Below are calculated values of the Poisson's ratio, maximum zone-centre phonon frequency without LO shift and minimum optical phonon frequency for 11 crystals that contain indium. The method is PET-MAD-S 1.6, and the program is UPET.

```
crystal	Poisson's ratio	max. phonon at Γ, no LO shift (cm⁻¹)	min. optical phonon at Γ (cm⁻¹)
GaInSe3 (P6_3/mmc)	0.3692	263.99	-132
Li4InGe (P-6m2)	0.3066	391.42	-100
AlIn3Sb2As2 (R3m)	0.2910	360.13	31
AlGaIn2Bi2As2 (Pmm2)	0.2802	307.12	36
GaIn3Sb3P (Pmm2)	0.2867	288.45	37
InSbAsP (Pmm2)	0.2421	254.94	70
AlIn4As3N2 (C2)	0.2932	604.49	75
Zr2TiIn (P4/mmm)	0.3302	203.99	93
Al2InSbN4 (Pm)	0.3804	750.92	99
YIn2N3 (P-3m1)	0.2596	573.29	104
VInSi2O8 (I-4m2)	0.3270	1073.81	126
```

Of all crystals in the table, Al2InSbN4 has the highest Poisson's ratio, at 0.3804. The lowest Poisson's ratio belongs to InSbAsP, at 0.2421. The maximum zone-centre phonon frequency without LO shift does not follow the Poisson's ratio in any clear way in this table. The Poisson's ratio averages 0.2766 over the 4 crystals that contain arsenic. Over the rest it averages 0.3228. In this table, an imaginary frequency is listed as a negative number. Such a frequency shows that the structure is not stable in this form.